Calculated densities of states near the Fermi level for crystals of space group P3m1 that contain phosphorus

Using revTPSS in VASP, the densities of states near the Fermi level were calculated for 12 crystals of space group P3m1 that contain phosphorus, and the results are tabulated below. Structures come from an earlier relaxation with PBEsol. Unlike the other columns, the mean atomic mass comes from the formula alone.

| crystal | mean atomic mass (u) | DOS within 0.2 eV of the Fermi level (states/eV per atom) |
|---|---|---|
| Ni2PF | 41.8 | 0.622 |
| Ga2PN | 46.1 | 0.082 |
| Ga3AsPN | 54.8 | 0.089 |
| Ni2PBr | 57.1 | 0.913 |
| Al2InSbP2 | 58.7 | 0.145 |
| Ga3SbP2 | 65.5 | 0.026 |
| In2PN | 68.7 | 0.125 |
| Ni2PI | 68.8 | 0.981 |
| CdSnP2 | 73.3 | 0.135 |
| In3AsPN | 77.4 | 0.116 |
| PdPtSbP | 113.6 | 0.472 |
| OsPbAsP | 125.8 | 0.613 |

- Values of density of states near the Fermi level range from 0.026 states/eV per atom for Ga3SbP2 to 0.981 states/eV per atom for Ni2PI.
- The data show no evident relation between the density of states near the Fermi level and the mean atomic mass.
- Compare Ni2PF and OsPbAsP: close in density of states near the Fermi level (0.622 states/eV per atom, 0.613 states/eV per atom), they are well apart in mean atomic mass (41.8 u, 125.8 u).